Change in volume per atom, density of states near the Fermi level and distance to the site's neighbours of point defects in crystals that contain selenium

The table lists the change in volume per atom, density of states near the Fermi level and distance to the site's neighbours of 7 point defects in crystals that contain selenium, calculated with PBE+D3(BJ) in VASP.

| crystal | crystal structure | defect | change in volume (%) | DOS within 0.4 eV of the Fermi level (states/eV per atom) | mean distance to neighbours (Å) |
|---|---|---|---|---|---|
| VMoSe4 | P-6m2 | Cr-doped, cell of 24 atoms | -0.95 | 0.303 | 2.4518 |
| PtSeS | P-3m1 | V-doped, cell of 24 atoms | 0.46 | 0.266 | 2.4607 |
| Pt3Se4S2 | P-3m1 | Cl-doped, cell of 36 atoms | 0.54 | 0.266 | 2.5473 |
| TaSnSe2S2 | P3m1 | 5.56% Cl | 0.97 | 0.233 | 2.7625 |
| TiPtSe4 | P-3m1 | Ta-doped, cell of 24 atoms | 1.07 | 0.348 | 2.6031 |
| Pt2Se3S | P3m1 | Cl-doped, cell of 24 atoms | 1.79 | 0.296 | 2.5929 |
| ScNbSe2S2 | P3m1 | Bi-doped, cell of 24 atoms | 3.79 | 0.459 | 2.6914 |

The distance to the site's neighbours and the change in volume per atom mostly increase together across the table. TaSnSe2S2 with 5.56% Cl and Cl-doped Pt2Se3S go the other way. TaSnSe2S2 with 5.56% Cl has the larger distance to the site's neighbours, 2.7625 Å against 2.5929 Å, and still its change in volume per atom is smaller, 0.97 % against 1.79 %.